Values of density and lattice parameter a are given for 8 crystals of space group P312. They were obtained from PET-OMAD-S calculations run in UPET 0.3.1.

| crystal | density (g/cm³) | a (Å) |
|---|---|---|
| LiPdClO6 | 4.314 | 4.8231 |
| TiAl7Rh3W | 6.899 | 4.8428 |
| Al10WMo | 5.029 | 4.8702 |
| CaLiAlF6 | 2.988 | 5.0001 |
| ZrHfMo4N6 | 9.791 | 5.0148 |
| V6PN2 | 5.852 | 5.1334 |
| Ta6CN2 | 15.680 | 5.2972 |
| CuAuSn2 | 10.112 | 7.3078 |

The table shows a broad positive relation between lattice parameter a and density: a larger lattice parameter a usually accompanies a higher density. A deviation: CaLiAlF6 has lattice parameter a 5.0001 Å and density 2.988 g/cm³, while TiAl7Rh3W has lattice parameter a 4.8428 Å and density 6.899 g/cm³. Although the lattice parameter a of CaLiAlF6 is larger, its density is lower.

Pair with matching lattice parameter a but differing density: CaLiAlF6 (5.0001 Å, 2.988 g/cm³) and ZrHfMo4N6 (5.0148 Å, 9.791 g/cm³). Extremes of density: maximum 15.680 g/cm³ (Ta6CN2), minimum 2.988 g/cm³ (CaLiAlF6).